### The formation energy and volume per atom of crystals of space group I4/mcm from calculation

The 9 crystals of space group I4/mcm in the table were treated with MACE-MPA-0 in MACE, and their formation energy and volume per atom are given as calculated. The mean atomic mass requires no calculation, since the formula alone fixes it.

```json
[
  {"crystal": "AlInO3", "mean atomic mass (u)": 37.96, "formation energy (eV/atom)": -2.25, "volume per atom (Å³)": 10.22},
  {"crystal": "LaTiO3", "mean atomic mass (u)": 46.95, "formation energy (eV/atom)": -3.37, "volume per atom (Å³)": 12.45},
  {"crystal": "Al2Pt", "mean atomic mass (u)": 83.01, "formation energy (eV/atom)": -0.73, "volume per atom (Å³)": 16.22},
  {"crystal": "Hf2Ge", "mean atomic mass (u)": 143.20, "formation energy (eV/atom)": -0.65, "volume per atom (Å³)": 19.36},
  {"crystal": "Hf2Ir", "mean atomic mass (u)": 183.07, "formation energy (eV/atom)": -0.70, "volume per atom (Å³)": 19.87},
  {"crystal": "TiSb2", "mean atomic mass (u)": 97.13, "formation energy (eV/atom)": -0.40, "volume per atom (Å³)": 21.51},
  {"crystal": "NaGaSe2", "mean atomic mass (u)": 62.66, "formation energy (eV/atom)": -0.85, "volume per atom (Å³)": 24.30},
  {"crystal": "GaTe", "mean atomic mass (u)": 98.66, "formation energy (eV/atom)": -0.28, "volume per atom (Å³)": 28.69},
  {"crystal": "GaTlTe2", "mean atomic mass (u)": 132.33, "formation energy (eV/atom)": -0.40, "volume per atom (Å³)": 32.61}
]
```

Ordered by volume per atom, the crystals fall roughly into the same order of formation energy. The trend does not hold for NaGaSe2 relative to Hf2Ge. The volume per atom is larger for NaGaSe2 (24.30 Å³) than for Hf2Ge (19.36 Å³), while the formation energy is lower for NaGaSe2 (-0.85 eV/atom) than for Hf2Ge (-0.65 eV/atom). Splitting the table into the 3 crystals that contain gallium and the rest gives a mean volume per atom of 28.53 Å³ for the first group and 16.61 Å³ for the second.